### Minimum direct gap, ionisation energy and electron affinity for a set of films that contain tellurium

This table gives minimum direct gap, ionisation energy and electron affinity for 19 films that contain tellurium. None of these values are measured. They come from PBE calculations carried out in CP2K 2026.2. We took the structures as relaxed with PBEsol and did not relax them again.

| crystal | crystal structure | film | minimum direct gap (eV) | ionisation energy (eV) | electron affinity (eV) |
|---|---|---|---|---|---|
| Y2TeO6(10-11) | R-3 | 19.5 Å | 2.859 | 5.9 | 3.137 |
| Zn2TeS(11-20) | R3m | 4.0 Å | 2.697 | 5.7 | 3.020 |
| Mg5Zn5Te4Se6(11-20) | – | 10 Å, Te at the surface | 2.280 | 5.7 | 3.387 |
| Cd4Te2SeS(010) | Cm | 11.0 Å | 1.262 | 5.4 | 4.130 |
| Cd3Hg3TeSe2S3(10-10) | P31m | 19.3 Å | 0.460 | 5.4 | 4.911 |
| HgCdTe2(11-20) | P3m1 | 6.9 Å | 1.516 | 5.2 | 3.711 |
| CdTe(110) | zinc blende | 6.9 Å | 1.719 | 5.2 | 3.486 |
| Sc2Sb2Te5Se(010) | Cm | 4.0 Å | 0.948 | 4.9 | 3.989 |
| Sc2GeTe2Se2(010) | Imm2 | 8.5 Å | 0.715 | 4.7 | 4.146 |
| ScGe2SbTe5(010) | Cm | 8.9 Å | 0.411 | 4.7 | 4.447 |
| Ge4SnTe4Se(11-20) | R3m | 6.3 Å | 0.543 | 4.7 | 4.210 |
| Ge4Sn2Te3Se3(010) | Cm | 6.3 Å | 0.785 | 4.6 | 4.136 |
| Ge3Te2S(010) | Cm | 6.1 Å | 0.674 | 4.6 | 4.123 |
| SnPbTeSe(11-20) | R3m | 8.8 Å | 0.815 | 4.5 | 3.772 |
| GeSnTeSe(010) | Cm | 8.4 Å | 0.789 | 4.5 | 3.931 |
| GeSn2Te2S(11-20) | P3m1 | 6.3 Å | 0.500 | 4.4 | 4.062 |
| Pb4TeSe2S(110) | P4mm | 12.3 Å | 0.729 | 4.4 | 3.663 |
| Pb2Bi2Te5(010) | Cm | 12.7 Å | 0.799 | 4.3 | 3.565 |
| K4TeSe(11-20) | R-3m | 5.6 Å | 1.870 | 3.6 | 1.721 |

Crystals with a larger electron affinity mostly have a smaller minimum direct gap, though this is a tendency and not a strict rule. Compare Cd4Te2SeS(010) with Pb4TeSe2S(110). Although Cd4Te2SeS(010) has the larger electron affinity (4.130 eV versus 3.663 eV), its minimum direct gap of 1.262 eV is larger than the 0.729 eV of Pb4TeSe2S(110). Likewise, Sc2GeTe2Se2(010) has a larger electron affinity than GeSn2Te2S(11-20) (4.146 eV and 4.062 eV), but its minimum direct gap is larger than that of GeSn2Te2S(11-20): 0.715 eV for Sc2GeTe2Se2(010) compared with 0.500 eV for GeSn2Te2S(11-20).